Listed are 12 crystals of four elements with their volume per atom, density, band gap and effective electron mass, each calculated with PBE in GPAW. Measured band gaps are usually larger than those obtained with PBE.

| crystal | volume per atom (Å³) | density (g/cm³) | band gap (eV) | electron mass (mₑ) |
|---|---|---|---|---|
| ScTaPd2Sn2 (R3m) | 20.89 | 8.957 | 0.5 | 0.8 |
| GePb2SeS2 (P3m1) | 25.84 | 6.750 | 0.5 | 0.2 |
| VAlCd4O8 (P2/m) | 11.98 | 6.492 | 0.4 | 0.6 |
| BaCuOF (P4/nmm) | 16.01 | 6.115 | 0.4 | 0.4 |
| Zn4CdTe4S (Imm2) | 28.49 | 5.340 | 0.9 | 0.1 |
| NaSbTeSe (R3m) | 29.25 | 4.986 | 0.8 | 0.1 |
| Cs2Tl2Cl3F3 (R3m) | 29.05 | 4.789 | 2.2 | 0.7 |
| Mg2Cd2Te3Se (Amm2) | 33.27 | 4.586 | 1.2 | 0.1 |
| Rb4PdPtF12 (R-3m) | 18.96 | 4.240 | 1.6 | 5.1 |
| Rb3KCd4Cl12 (Im-3m) | 29.14 | 3.335 | 1.8 | 0.2 |
| K2AlAgCl6 (Fm-3m) | 25.96 | 2.724 | 2.2 | 0.3 |
| KNa2SbCl6 (P4/m) | 31.97 | 2.179 | 1.2 | 0.3 |

The band gap and the density tend to move in opposite directions across the table. An exception is Cs2Tl2Cl3F3: its band gap is larger than that of KNa2SbCl6 (2.2 eV against 1.2 eV), yet its density is higher (4.789 g/cm³ against 2.179 g/cm³). ScTaPd2Sn2 and VAlCd4O8 form another exception. Although the band gap of ScTaPd2Sn2 is larger (0.5 eV against 0.4 eV), its density is higher (8.957 g/cm³ against 6.492 g/cm³). The 4 crystals that contain chlorine have a mean band gap of 1.9 eV, the others one of 0.8 eV.